We calculated the density and mean nearest-neighbour distance for 20 crystals that contain zirconium, using PBEsol in VASP 6.6.1, and collected the results in the table that follows. The mean atomic mass is just the formula worked out, not something the calculations produce.

| crystal | structure | density (g/cm³) | mean atomic mass (u) | mean nearest-neighbour distance (Å) |
|---|---|---|---|---|
| Li5ZrAs2N | P4/mmm | 3.59 | 32 | 2.2428 |
| ZrClF | P6_3/mmc | 3.63 | 49 | 2.2232 |
| Zr2BC | P4/mmm | 6.33 | 51 | 2.3778 |
| Zr4CN3 | Pm-3m | 7.23 | 52 | 2.2915 |
| ZrNb3N4 | C2/m | 8.16 | 53 | 2.1672 |
| ZrHf2GeO8 | C222 | 6.88 | 54 | 1.9750 |
| Sr3ZrHf2O9 | Cmmm | 6.82 | 57 | 2.2136 |
| ZrTaCl6 | Fm-3m | 3.48 | 61 | 2.4046 |
| Zr2HfMoC2N2 | Cm | 8.75 | 64 | 2.2278 |
| ZrTi | P-6m2 | 5.91 | 70 | 2.9130 |
| Zr3Ta2C5 | P-6m2 | 9.31 | 70 | 2.2921 |
| Zr2SiGeSe8 | Pmmm | 5.22 | 76 | 2.5319 |
| ScZrNi3Ru3 | P-4m2 | 9.35 | 77 | 2.6488 |
| ZrHfRu4Si4 | P4/mmm | 8.57 | 79 | 2.4774 |
| Zr2InFeCo | Cmmm | 8.18 | 82 | 2.5538 |
| ZrCu4Pd3 | Im-3m | 10.01 | 83 | 2.6158 |
| ZrPd5 | F-43m | 10.87 | 104 | 2.7058 |
| Zr2AlBiTe2 | P-4m2 | 8.05 | 112 | 2.9424 |
| ZrHfV2W2 | Pmma | 12.12 | 123 | 2.7566 |
| ZrW6 | Fmmm | 17.37 | 171 | 2.7152 |

There is a tendency here: where the mean atomic mass is higher, the mean nearest-neighbour distance is usually larger too. The tendency does not hold for every pair. ZrHf2GeO8 has the higher mean atomic mass (54 u against 32 u for Li5ZrAs2N), yet its mean nearest-neighbour distance of 1.9750 Å is smaller than that of Li5ZrAs2N, at 2.2428 Å. Likewise, if you compare ZrCu4Pd3 with ZrTi, you find that the mean atomic mass of ZrCu4Pd3 is higher, at 83 u versus 70 u, but the mean nearest-neighbour distance of ZrCu4Pd3 (2.6158 Å) is smaller than that of ZrTi (2.9130 Å).